We calculated the elastic constant C44, Young's modulus and bulk modulus of 17 crystals of space group I4/mmm. The method was MACE-MPA-0, and the program was MACE. The results fill the table below.

| crystal | C44 (GPa) | Young's modulus (GPa) | bulk modulus (GPa) |
|---|---|---|---|
| Rb2K2Br2O | 5.2 | 19.34 | 15 |
| WAs2 | 6.4 | 82.58 | 141 |
| ZnCd2N2 | 12.7 | 69.82 | 104 |
| Na5Sr2As3 | 15.6 | 36.39 | 26 |
| CdFe4P4S | 15.8 | 40.70 | 48 |
| Co2Si2Ge | 33.8 | 97.32 | 123 |
| Ba2La2CuO6 | 37.7 | 112.24 | 93 |
| La2CoO4 | 56.7 | 146.66 | 132 |
| ZrMn4Al8 | 62.8 | 177.98 | 104 |
| TaMn4Al8 | 66.7 | 182.62 | 110 |
| Fe2Pd | 76.6 | 135.71 | 144 |
| Ti2InCu | 89.5 | 110.83 | 104 |
| Pd8Mo | 90.5 | 176.42 | 173 |
| Al3Fe4 | 105.4 | 166.25 | 126 |
| Ni5Pd3 | 117.2 | 210.59 | 186 |
| CuIr2 | 127.7 | 302.79 | 245 |
| MnFe2 | 132.8 | 164.32 | 97 |

As a rule, the elastic constant C44 goes up with the Young's modulus. It is a tendency, not a law. Not every crystal fits. TaMn4Al8 has a higher Young's modulus than MnFe2, 182.62 GPa against 164.32 GPa. Yet its elastic constant C44 is lower, 66.7 GPa against 132.8 GPa. At the top for elastic constant C44 stands MnFe2, with 132.8 GPa. At the bottom stands Rb2K2Br2O, with 5.2 GPa. 3 crystals in the table contain palladium. Their mean elastic constant C44 is 94.8 GPa. For the rest, it is 54.9 GPa.

Calculations like these cannot tell whether every one of these crystals can actually be made. Some exist only on paper.